## Table of defect formation energy and density of states near the Fermi level for point defects in crystals that contain niobium

This table gives defect formation energy and density of states near the Fermi level for 18 point defects in crystals that contain niobium. The values are not measured. They were calculated with PBEsol, using VASP.

| crystal | crystal structure | defect | defect formation energy (eV) | DOS within 0.4 eV of the Fermi level (states/eV per atom) |
|---|---|---|---|---|
| Sr3TiNb2O9 | P-3m1 | Sr vacancy (site 1 of 2), cell of 29 atoms | 3.14 | 0.2 |
| NbW2CN2 | C2 | N interstitial, cell of 25 atoms | 4.32 | 0.3 |
| NbW3 | P4/mmm | Nb-on-W antisite (next to 8 W), cell of 32 atoms | −0.10 | 0.4 |
| TaNbN2 | P-6 | Ta vacancy (3-fold site), cell of 35 atoms | 4.94 | 0.2 |
| NbVN2 | Pmm2 | Nb-on-V antisite, cell of 32 atoms | 0.01 | 0.2 |
| Nb4VS8 | P6_3/mmc | S interstitial, cell of 27 atoms | 2.48 | 0.3 |
| TaNb3N4 | P-6m2 | N vacancy (next to 4 Nb and 2 Ta), cell of 23 atoms | 4.85 | 0.3 |
| Nb2N | P-31m | Nb interstitial, cell of 28 atoms | 9.79 | 0.5 |
| HfTi2NbSi8 | Pm | Si vacancy (site 7 of 8), cell of 23 atoms | 1.32 | 0.3 |
| TiNb2MoN4 | Pmm2 | Mo vacancy, cell of 31 atoms | 0.92 | 0.3 |
| ScNbInC | P-6m2 | C vacancy, cell of 31 atoms | 2.88 | 0.5 |
| NbAlCo2 | Heusler | Nb vacancy, cell of 31 atoms | 2.82 | 0.6 |
| Nb2WCN2 | P3m1 | N-on-C antisite, cell of 24 atoms | −1.17 | 0.1 |
| TiNbRuMo | F-43m | Ti-on-Mo antisite, cell of 32 atoms | −0.74 | 0.7 |
| ZrNb2 | cubic Laves | Zr-on-Nb antisite, cell of 24 atoms | 0.54 | 1.5 |
| TaNbC2 | P-6m2 | Nb vacancy, cell of 35 atoms | 4.53 | 0.6 |
| Nb | I4/mmm | N interstitial, +1.5% biaxial strain in the (001) plane, cell of 33 atoms | −3.02 | 1.1 |
| NbAsP | C2/m | P-on-As antisite, cell of 36 atoms | −0.26 | 0.2 |

The defect formation energy is highest for the Nb interstitial in Nb2N, at 9.79 eV, and lowest for the N interstitial in Nb, at −3.02 eV. There is no clear trend linking the density of states near the Fermi level to the defect formation energy in this set of crystals.

Defect energies in this section are for neutral defects, with atoms exchanged with the pure elements.